Computed density of states near the Fermi level and degree of spin polarisation near the Fermi level for crystals that contain nickel

The table below lists the density of states near the Fermi level and degree of spin polarisation near the Fermi level of 12 crystals that contain nickel, as calculated with vdW-DF-C09 in SIESTA 5.4.2. Structural relaxation had been carried out in advance with PBEsol, and the resulting geometries were used as given.

| crystal | structure | DOS within 0.2 eV of the Fermi level (states/eV per atom) | degree of spin polarisation (%) |
|---|---|---|---|
| FeNiB2 | Amm2 | 0.5 | 4 |
| Mn4Al5Ni | P4/mmm | 0.5 | 32 |
| Fe2NiPd | P4/mmm | 0.6 | 48 |
| Mn3Ni3Sn2 | Amm2 | 0.9 | 7 |
| Co2NiAg | R3m | 0.9 | 64 |
| Mn2Ni3Pt3 | P4mm | 1.0 | 17 |
| MnCoNiPd | P4mm | 1.0 | 63 |
| FeCo3Ni3Pt | P-4m2 | 1.0 | 59 |
| FeCoNi2 | F-43m | 1.1 | 65 |
| CoNi2Cu2 | I4/mmm | 1.3 | 67 |
| Ni2Cu2Rh | I4/mmm | 1.4 | 51 |
| CoNi2Ag3 | Cm | 1.5 | 76 |

At the upper end of the range, CoNi2Ag3 reaches a degree of spin polarisation near the Fermi level of 76 %. At the lower end stands FeNiB2, with 4 %. A higher density of states near the Fermi level is, for the most part, accompanied by a higher degree of spin polarisation near the Fermi level. One departure from the trend concerns Ni2Cu2Rh and Co2NiAg. With a density of states near the Fermi level of 1.4 states/eV per atom, Ni2Cu2Rh lies above Co2NiAg at 0.9 states/eV per atom, but its degree of spin polarisation near the Fermi level, 51 %, is lower than that of Co2NiAg, 64 %. For the 6 entries that contain cobalt, the mean degree of spin polarisation near the Fermi level amounts to 66 %, as against 26 % for the remainder.